Mean nearest-neighbour distance and density for a set of crystals of space group Pmm2

The table covers 12 crystals of space group Pmm2. Their mean nearest-neighbour distance and density were not measured but calculated, using PET-OMAD-S as implemented in UPET. Mean atomic masses were taken from the formulas, not from the calculations. Some of the crystals listed here exist only on paper. The calculations did not establish whether each of them can be made.

| crystal | mean nearest-neighbour distance (Å) | mean atomic mass (u) | density (g/cm³) |
|---|---|---|---|
| CdPbTeS | 2.931 | 120 | 7.45 |
| AlInBiAs | 2.608 | 106 | 5.93 |
| Ti2VMoSi4 | 2.560 | 44 | 5.24 |
| ZnHg3Se2S2 | 2.475 | 111 | 7.31 |
| Al2AsP | 2.404 | 40 | 3.07 |
| Pd3AsP | 2.385 | 85 | 7.98 |
| Al2In4As3N3 | 2.232 | 65 | 5.64 |
| In4AsN3 | 2.226 | 72 | 6.64 |
| Sc2GaInN4 | 2.191 | 41 | 6.17 |
| Ba2TiSnO6 | 2.129 | 54 | 6.65 |
| Si2GeC | 2.081 | 35 | 3.79 |
| Ca2CdGeO5 | 1.968 | 38 | 3.26 |

The mean nearest-neighbour distance ranged from 1.968 Å for Ca2CdGeO5 to 2.931 Å for CdPbTeS. In most pairs of crystals, the one with the larger mean nearest-neighbour distance also had the higher mean atomic mass. Ti2VMoSi4 and Pd3AsP did not fit this. The mean nearest-neighbour distance of Ti2VMoSi4 was larger (2.560 Å against 2.385 Å), but its mean atomic mass, 44 u, was lower than the 85 u of Pd3AsP. Al2AsP and Pd3AsP had nearly the same mean nearest-neighbour distance (2.404 Å and 2.385 Å) but clearly different mean atomic masses (40 u and 85 u).